**Calculated volume per atom, density and Young's modulus for crystals of space group P3m1**

Below are 10 crystals of space group P3m1. For each one, the table shows the volume per atom, density and Young's modulus that come out of our PET-OMAD-S+D3(BJ) calculations in UPET.

```
crystal,volume per atom (Å³),density (g/cm³),Young's modulus (GPa)
Al2AsP,21.06,3.15,98.2
Al4TeSeS2,23.00,3.42,50.3
AlGa2P3,19.69,3.65,112.6
Sc2AlGaN4,12.24,4.11,157.9
MgZnSe2,23.44,4.39,44.9
AlGa2As2P,21.27,4.52,99.0
Zn2Cd2TeS3,23.11,5.20,49.8
Cd4SeS3,24.81,5.23,40.5
Zn6TeSe3S2,21.47,5.29,74.3
Cd3Te2S,29.77,5.80,38.7
```

If we scan the Young's modulus column, Sc2AlGaN4 comes out on top and Cd3Te2S ends up at the bottom. Volume per atom and Young's modulus tend to pull in opposite directions here: a larger volume per atom usually comes with a lower Young's modulus. AlGa2As2P breaks this: its volume per atom is 21.27 Å³ against 21.06 Å³ for Al2AsP, so it has the larger volume per atom, yet its Young's modulus of 99.0 GPa is higher than the 98.2 GPa of Al2AsP. Among these crystals, 3 contain gallium. Their Young's modulus averages 123.2 GPa, compared with 56.7 GPa for the others.